Formation energy, refractive index and effective electron mass for crystals of space group C2

The calculations covered 14 crystals of space group C2. They were done in the unnamed plane-wave code with r2SCAN. The table records the formation energy, refractive index and effective electron mass for each.

```
crystal      formation energy (eV/atom)  long-wavelength refractive index  electron mass (mₑ)
GaPSe2S2                          -0.45                              2.40                0.80
Y2ScCu2AgO6                       -2.54                              2.21                0.74
AlPSe2S2                          -0.59                              2.29                0.73
Si3SnO8                           -2.61                              1.56                0.72
Y2ScCuAg2O6                       -2.51                              2.21                0.67
SiGeSn2O8                         -1.90                              1.69                0.48
Lu4SO5                            -3.49                              2.09                0.39
Al2Au2SeS3                        -0.71                              2.54                0.34
Li2Ga2Se3S                        -1.09                              2.27                0.30
Sn2Se3S                           -0.40                              2.44                0.29
Al2Ag2SeS3                        -0.88                              2.34                0.22
CaMg5N4                           -0.85                              2.38                0.20
Al2Ag2TeSe3                       -0.66                              2.55                0.16
Mg2Ge2As3P                        -0.37                              3.09                0.13
```

A higher formation energy generally went with a higher refractive index. This was a tendency, not a strict rule. An exception appeared with GaPSe2S2. Its formation energy of -0.45 eV/atom exceeded the -0.71 eV/atom of Al2Au2SeS3. Its refractive index of 2.40 was nonetheless lower than that of Al2Au2SeS3, which was 2.54. Of all the crystals, Mg2Ge2As3P reached the highest refractive index: 3.09. Si3SnO8 had the lowest refractive index: 1.56. The mean refractive index was 1.95 for the 5 crystals that contain oxygen. It was 2.48 for all other crystals.